C-axis phonon-limited electron mobility at 300 K and band gap of crystals of space group R-3m, as calculated

For 9 crystals of space group R-3m we calculated the c-axis phonon-limited electron mobility at 300 K and band gap with r2SCAN in VASP, and the table collects the results. For the mobility, the bands were fitted to HSE06 in VASP, and the electron–phonon couplings come from a GGA in Quantum ESPRESSO.

```
crystal,c-axis phonon-limited electron mobility at 300 K (cm²/(V s)),band gap (eV)
KScS2,21.92,2.1
NaScS2,25.95,2.1
Sr2TeS,54.82,2.1
SrCaTe2,73.25,2.0
Ca2TeS,73.16,1.8
Mg2TeSe,173.03,1.0
BP,695.45,1.0
CaHfN2,318.71,0.9
Mg2TeS,156.82,0.9
```

If you sort by c-axis phonon-limited electron mobility at 300 K, the band gap tends to drop as you go along. It is a tendency, not a strict rule. One pair that breaks the pattern is BP and Mg2TeS. The c-axis phonon-limited electron mobility at 300 K of BP is 695.45 cm²/(V s) and that of Mg2TeS is 156.82 cm²/(V s), yet the band gap of BP, 1.0 eV, is larger than the 0.9 eV of Mg2TeS. The c-axis phonon-limited electron mobility at 300 K decreases steadily in Mg2TeS 156.82 cm²/(V s), Ca2TeS 73.16 cm²/(V s), Sr2TeS 54.82 cm²/(V s), where one element steps down its group in the periodic table. A quick split helps here: the 5 crystals that contain sulfur come to 66.53 cm²/(V s) in mean c-axis phonon-limited electron mobility at 300 K, the others to 315.11 cm²/(V s).